## Maximum atomic spin moment and gap between filled and empty levels of antimony-doped crystals

Below are the maximum atomic spin moment and gap between filled and empty levels of 9 antimony-doped crystals. All values were calculated with r2SCAN using VASP 6.6.1. Before these calculations, we relaxed all structures with PBEsol.

| crystal | crystal structure | defect | max. spin moment of an atom (μB) | gap between filled and empty levels (eV) |
|---|---|---|---|---|
| KMgF3 | cubic perovskite | Sb-doped, cell of 35 atoms | 0.3 | 1.175 |
| TiSiO4 | F-43m | Sb-doped, cell of 24 atoms | 0.2 | 1.039 |
| GeC3O8 | C2 | Sb-doped, cell of 24 atoms | 0.2 | 0.802 |
| Si3GeO8 | P-4 | Sb-doped, cell of 24 atoms | 0.2 | 0.731 |
| Li2CoCl4 | Cmmm | Sb-doped, cell of 28 atoms | 2.4 | 0.136 |
| Cs2PtH6 | Fm-3m | Sb-doped, cell of 36 atoms | 0.2 | 0.025 |
| Mg6TeSe3S2 | P3m1 | Sb-doped, cell of 36 atoms | 0.2 | 0.000 |
| RbLiS | P4/nmm | Sb-doped, cell of 24 atoms | 0.3 | 0.000 |
| Ni2SiO4 | spinel | Sb-doped, cell of 28 atoms | 1.6 | 0.000 |

Across these crystals, the gap between filled and empty levels does not follow the maximum atomic spin moment in any obvious direction.